This table gathers calculated values of ionisation energy, surface energy and band gap for 18 films with (110) faces. The calculations used r2SCAN and were run in GPAW 26.7.0.

```
crystal       crystal structure    film  ionisation energy (eV)  surface energy (J/m²)  band gap (eV)
CuBr(110)           zinc blende   4.0 Å                    4.78                   0.14          1.758
KCl(110)              CsCl type  15.9 Å                    5.86                   0.24          5.132
ZnTe(110)           zinc blende   8.7 Å                    5.46                   0.32          2.341
AgBr(110)             rock salt  14.0 Å                    5.69                   0.36          1.257
CdS(110)            zinc blende   8.2 Å                    6.26                   0.46          2.054
CaC2(110)                I4/mmm   8.1 Å                    5.14                   0.46          1.917
Zn2CdS3(110)             Cmc2_1  11.7 Å                    6.29                   0.47          2.593
CdGeAs2(110)              I-42d   4.2 Å                    5.54                   0.49          1.147
Li2S(110)          antifluorite   6.0 Å                    5.55                   0.60          3.646
GaAs(110)           zinc blende   6.0 Å                    5.29                   0.76          0.546
AlP(110)            zinc blende   7.7 Å                    6.03                   1.02          1.806
SiO2(110)                rutile   5.9 Å                    8.48                   1.07          5.138
LuPO4(110)             I4_1/amd   7.2 Å                    7.77                   1.12          5.181
SiGeO4(110)              C222_1  10.0 Å                    8.37                   1.21          4.470
InN(110)            zinc blende   3.5 Å                    5.55                   1.28          1.342
HfSnO4(110)              I4_1md   7.2 Å                    8.06                   1.51          2.945
BP(110)             zinc blende  20.8 Å                    5.67                   2.09          0.603
AlN(110)            zinc blende  20.1 Å                    5.83                   2.52          3.353
```

As a general tendency, the ionisation energy is higher in crystals whose band gap is larger. An exception appears for CaC2(110) and BP(110), where CaC2(110) has the larger band gap (1.917 eV against 0.603 eV) but a lower ionisation energy (5.14 eV against 5.67 eV). With almost equal band gaps of 5.132 eV and 5.181 eV, KCl(110) and LuPO4(110) still differ clearly in ionisation energy: 5.86 eV against 7.77 eV.